# Computed change in volume per atom and distance to the site's neighbours of point defects in crystals that contain magnesium

We calculated the change in volume per atom and distance to the site's neighbours of 19 point defects in crystals that contain magnesium with PET-OMat-S, using UPET, and collected the results in the table below.

```
crystal,crystal structure,defect,change in volume (%),mean distance to neighbours (Å)
Mg2SiSnN4,I-4,"B-doped, cell of 32 atoms",-1.75,1.63
MgAg3,I4/mmm,"Cu-doped, cell of 32 atoms",-1.10,2.89
Mg3Pb3SeS5,P3m1,"Ga-doped, cell of 48 atoms",-0.97,2.91
BaMg2,P6_3/mmc,"Sr-doped, cell of 36 atoms",-0.65,3.88
MgC2,I4/mmm,"N-doped, cell of 24 atoms",-0.46,1.19
Mg2Zn3O5,Imm2,"Cu-doped, cell of 30 atoms",-0.20,2.01
MgAu2Sn2Pb,R3m,"Bi-doped, cell of 24 atoms",0.01,3.29
MgZnSe2,P4/mmm,"As-doped, cell of 32 atoms",0.17,2.68
MgZn2CdO4,Pm,"Ga-doped, cell of 32 atoms",0.28,1.90
Mg2ZnCdO4,P4/mmm,"Na-doped, cell of 32 atoms",0.49,2.38
MgHfN2,I-42d,"In-doped, cell of 32 atoms",0.59,2.18
Li3Mg3Ag2,Amm2,"In-doped, cell of 32 atoms",0.64,3.01
MgCu4Sn,F-43m,"Pb-doped, cell of 24 atoms",1.12,3.00
MgTa2O6,P4_2/mnm,"Zr-doped, cell of 36 atoms",1.30,2.10
MgZnCd2Te4,I-4,25% Bi,1.44,2.86
MgZnCd2Se4,Cm,"Bi-doped, cell of 32 atoms",1.92,2.84
MgZnCdO3,P3m1,"In-doped, cell of 24 atoms",3.72,2.22
MgGeO3,R-3,4.17% S,3.81,2.28
Mg2TiO4,spinel,12.5% Cl,8.95,2.45
```

- The change in volume per atom does not follow the distance to the site's neighbours in any obvious way here.
- If we take only the 7 crystals that contain oxygen, the mean change in volume per atom is 2.62 %. For the rest it is 0.08 %.
- Looking at the change in volume per atom, Mg2TiO4 with 12.5% Cl comes out on top with 8.95 %, and B-doped Mg2SiSnN4 comes last with −1.75 %.